# Data set of films that contain caesium: minimum direct gap and ionisation energy

The minimum direct gap and ionisation energy listed here for 13 films that contain caesium are calculated values. We obtained them with r2SCAN in the unnamed code.

```
crystal          crystal structure    film  minimum direct gap (eV)  ionisation energy (eV)
Cs6InAs3(010)               P2_1/m  12.9 Å                    0.492                   1.774
Cs2O(11-20)                   R-3m   4.1 Å                    1.056                   1.956
CsCd4As3(11-20)               R-3m   6.7 Å                    0.293                   4.107
CsCd4P3(11-20)                R-3m   6.5 Å                    0.540                   4.206
Cs4TlCl5(110)                   I4  22.7 Å                    4.592                   5.157
Cs2PtH3F3(110)                Fmm2   9.3 Å                    3.002                   5.751
CsCSN(100)                    Pnma  12.3 Å                    4.884                   5.783
CsCN(010)                     Amm2  17.2 Å                    5.139                   6.002
Cs2YAgF6(110)                Fm-3m  10.0 Å                    3.105                   6.010
CsIBr2(11-20)                 R-3m  12.8 Å                    2.254                   6.132
CsCaBr3(10-10)            P6_3/mmc  13.4 Å                    4.930                   6.391
Cs3AlF6(110)                 Fm-3m  13.0 Å                    5.896                   6.787
Cs2SiF6(110)                 Fm-3m   6.3 Å                    7.406                   8.110
```

The highest ionisation energy here is that of Cs2SiF6(110), 8.110 eV, and the lowest is that of Cs6InAs3(010), 1.774 eV. Across the table, a larger minimum direct gap tends to go with a higher ionisation energy. Compare Cs4TlCl5(110) with CsIBr2(11-20). Although Cs4TlCl5(110) has the larger minimum direct gap (4.592 eV, against 2.254 eV), its ionisation energy of 5.157 eV is lower than the 6.132 eV of CsIBr2(11-20). Compare CsCSN(100) with Cs2YAgF6(110) as well: CsCSN(100) has the larger minimum direct gap of the two, 4.884 eV against 3.105 eV, and still its ionisation energy, 5.783 eV, is lower than the 6.010 eV found for Cs2YAgF6(110).